**Values of formation energy and net spin moment per atom for crystals that contain silicon**

We calculated the formation energy and net spin moment per atom of 8 crystals that contain silicon with PBE, using GPAW 26.7.0, and collected the results in this table.

```
crystal             formation energy (eV/atom)  net moment per atom (μB)
VSiSnC (Pmm2)                           0.6177                      0.44
GaFe2Ag4Si (R-3m)                       0.3412                      0.76
Mn2Si5 (P4/mmm)                        -0.1795                      0.13
V4Ni4Si3Sn (P-43m)                     -0.2478                      0.33
Cr3FeSi4 (R3)                          -0.3258                      0.35
VCo2NiSi2 (Pmc2_1)                     -0.4481                      0.33
Ti3V3Si2Ge (P-62m)                     -0.5393                      0.18
Co3IrSi4 (Pm)                          -0.5481                      0.06
```

Crystals with a larger net spin moment per atom tend to have a higher formation energy as well. VCo2NiSi2 and Mn2Si5 go against the trend. With 0.33 μB against 0.13 μB, VCo2NiSi2 has the larger net spin moment per atom, yet its formation energy of -0.4481 eV/atom is lower than the -0.1795 eV/atom of Mn2Si5. GaFe2Ag4Si comes out on top for net spin moment per atom with 0.76 μB, while Co3IrSi4 sits at the bottom with 0.06 μB.